Using SIESTA with LDA, we calculated the mean nearest-neighbour distances of 13 crystals of space group Amm2 that contain tungsten. Here are the numbers. The mean atomic mass in the table comes straight from the formula, not from the calculations.

```
crystal    mean atomic mass (u)  mean nearest-neighbour distance (Å)
TaW                       182.4                                 2.72
NbW                       138.4                                 2.73
In2W2SiP                  109.4                                 2.56
TaW2CN2                    98.1                                 2.17
Ta2WCN2                    97.6                                 2.05
Co3Cu3W2                   91.9                                 2.45
Co3Ni3W2                   90.1                                 2.46
Ti3Cu5IrW                  83.7                                 2.54
TiW2CN2                    75.9                                 2.14
IrWO5                      65.2                                 1.88
WMoO5                      51.4                                 1.89
NbWO5                      51.0                                 1.89
WMo3O12                    41.5                                 1.80
```

Looking at the mean nearest-neighbour distance, NbW comes out on top with 2.73 Å, and WMo3O12 comes last with 1.80 Å. Broadly speaking, the crystals whose mean atomic mass is higher are also the ones whose mean nearest-neighbour distance is larger. One exception is TaW2CN2 compared with Ti3Cu5IrW: TaW2CN2 has the higher mean atomic mass of the two (98.1 u against 83.7 u), yet its mean nearest-neighbour distance is smaller (2.17 Å against 2.54 Å).